**Electron affinity and band gap of films with (11-20) faces that contain nitrogen**

In this exercise we look at 7 films with (11-20) faces that contain nitrogen. Their electron affinity and band gap were calculated with PBE+D3(BJ), using CP2K, and are listed in the table. Before these calculations, the structures had been relaxed with another method, PBEsol.

```
crystal         crystal structure   film  electron affinity (eV)  band gap (eV)
In2AsN(11-20)                P3m1  5.8 Å                   4.563           0.36
Al2PN(11-20)                  R3m  3.4 Å                   3.345           2.72
AlBN2(11-20)                 P3m1  5.7 Å                   2.757           2.30
GaAlN2(11-20)                P3m1  7.9 Å                   3.519           2.22
In2PN(11-20)                 P3m1  3.8 Å                   3.749           1.61
Al3P2N(11-20)                P3m1  5.4 Å                   4.769           0.73
GaIn2N3(11-20)               P3m1  3.4 Å                   4.132           1.36
```

The electron affinity ranges from 2.757 eV for AlBN2(11-20) to 4.769 eV for Al3P2N(11-20). On the whole, the band gap is smaller where the electron affinity is larger. Against this tendency, Al2PN(11-20) has a larger electron affinity than AlBN2(11-20) (3.345 eV against 2.757 eV) and still a larger band gap (2.72 eV against 2.30 eV).